Maximum zone-centre phonon frequency without LO shift, Poisson's ratio, volume per atom and transverse speed of sound for a set of crystals of space group Pmmm

For 13 crystals of space group Pmmm, maximum zone-centre phonon frequency without LO shift, Poisson's ratio, volume per atom and transverse speed of sound were computed with CP2K at the PBE level and are collected below.

```json
[
  {"crystal": "CsPbI2Cl", "max. phonon at Γ, no LO shift (cm⁻¹)": 91, "Poisson's ratio": 0.3806, "volume per atom (Å³)": 45.74, "transverse speed of sound (km/s)": 0.928},
  {"crystal": "TaNbMo2", "max. phonon at Γ, no LO shift (cm⁻¹)": 247, "Poisson's ratio": 0.3473, "volume per atom (Å³)": 16.93, "transverse speed of sound (km/s)": 2.558},
  {"crystal": "TiVSi2", "max. phonon at Γ, no LO shift (cm⁻¹)": 424, "Poisson's ratio": 0.3327, "volume per atom (Å³)": 13.76, "transverse speed of sound (km/s)": 3.480},
  {"crystal": "TiAlCoPt", "max. phonon at Γ, no LO shift (cm⁻¹)": 357, "Poisson's ratio": 0.3268, "volume per atom (Å³)": 13.93, "transverse speed of sound (km/s)": 2.724},
  {"crystal": "AlCuIr", "max. phonon at Γ, no LO shift (cm⁻¹)": 396, "Poisson's ratio": 0.3230, "volume per atom (Å³)": 16.61, "transverse speed of sound (km/s)": 2.483},
  {"crystal": "HfVSi2", "max. phonon at Γ, no LO shift (cm⁻¹)": 383, "Poisson's ratio": 0.3187, "volume per atom (Å³)": 15.29, "transverse speed of sound (km/s)": 2.733},
  {"crystal": "VMoSi2", "max. phonon at Γ, no LO shift (cm⁻¹)": 406, "Poisson's ratio": 0.3108, "volume per atom (Å³)": 13.75, "transverse speed of sound (km/s)": 3.637},
  {"crystal": "VWSi2", "max. phonon at Γ, no LO shift (cm⁻¹)": 405, "Poisson's ratio": 0.3087, "volume per atom (Å³)": 13.75, "transverse speed of sound (km/s)": 3.152},
  {"crystal": "ZrTaGe2", "max. phonon at Γ, no LO shift (cm⁻¹)": 280, "Poisson's ratio": 0.3019, "volume per atom (Å³)": 18.22, "transverse speed of sound (km/s)": 2.502},
  {"crystal": "TaVSi2", "max. phonon at Γ, no LO shift (cm⁻¹)": 411, "Poisson's ratio": 0.2956, "volume per atom (Å³)": 14.43, "transverse speed of sound (km/s)": 3.170},
  {"crystal": "AlCoCu", "max. phonon at Γ, no LO shift (cm⁻¹)": 411, "Poisson's ratio": 0.2898, "volume per atom (Å³)": 14.32, "transverse speed of sound (km/s)": 3.228},
  {"crystal": "CsGeI2Cl", "max. phonon at Γ, no LO shift (cm⁻¹)": 137, "Poisson's ratio": 0.2840, "volume per atom (Å³)": 39.52, "transverse speed of sound (km/s)": 1.485},
  {"crystal": "SnPb3Se2S2", "max. phonon at Γ, no LO shift (cm⁻¹)": 189, "Poisson's ratio": 0.2500, "volume per atom (Å³)": 28.16, "transverse speed of sound (km/s)": 2.059}
]
```

Crystals with a higher transverse speed of sound tend to have a higher maximum zone-centre phonon frequency without LO shift as well. For TaNbMo2 and AlCuIr, the trend is reversed: 2.558 km/s against 2.483 km/s in transverse speed of sound, but 247 cm⁻¹ against 396 cm⁻¹ in maximum zone-centre phonon frequency without LO shift, so the maximum zone-centre phonon frequency without LO shift of TaNbMo2 is lower. We find the lowest maximum zone-centre phonon frequency without LO shift for CsPbI2Cl, 91 cm⁻¹, and the highest for TiVSi2, 424 cm⁻¹. A mean maximum zone-centre phonon frequency without LO shift of 406 cm⁻¹ is found for the 5 crystals that contain silicon. The remaining crystals average 264 cm⁻¹.